**Sheets that contain antimony compared by layer spacing and mean nearest-neighbour distance**

The table lists the layer spacing and mean nearest-neighbour distance of 14 sheets that contain antimony, calculated with SevenNet-l3i5+D3(BJ) in SevenNet 0.13.0.

```
crystal                                    form  layer spacing (Å)  mean nearest-neighbour distance (Å)
SnSb2Te2Se2                            2 layers              13.15                                 2.92
BiSbSe3                    parallel, Se over Se              10.63                                 2.86
BiSbTe3                                3 layers              10.09                                 3.06
Sb2Te2Se       turned 180°, Se over a deeper Te              10.01                                 2.95
Sb4Te4SeS                              2 layers               9.95                                 2.83
BiSb3Te3Se3                            2 layers               9.91                                 2.88
Bi2Sb2Te3Se3                           2 layers               9.77                                 2.92
Sb4Te3Se3                              2 layers               9.76                                 2.91
Sb2TeSe2                               2 layers               9.53                                 2.91
BiSbTeSe2                              2 layers               9.48                                 2.91
Bi2Sb2Te2SeS3                          2 layers               9.07                                 2.71
Sb2S3                                  3 layers               8.79                                 2.70
Sb4Se3S3                               2 layers               5.86                                 2.60
SbAsP2                                 3 layers               5.38                                 2.43
```

With some exceptions, the crystals with larger layer spacings are also those with larger mean nearest-neighbour distances. BiSbSe3 and Bi2Sb2Te3Se3 run against this tendency. Although the layer spacing of BiSbSe3 is larger, 10.63 Å as against 9.77 Å, its mean nearest-neighbour distance (2.86 Å) is smaller than that of Bi2Sb2Te3Se3 (2.92 Å). The tendency is also broken by Sb4Te4SeS and Sb2TeSe2. Although the layer spacing of Sb4Te4SeS is larger, at 9.95 Å against 9.53 Å, its mean nearest-neighbour distance of 2.83 Å is smaller than the 2.91 Å of Sb2TeSe2. The mean layer spacing is 10.07 Å for the 10 crystals that contain tellurium and 7.67 Å for all others.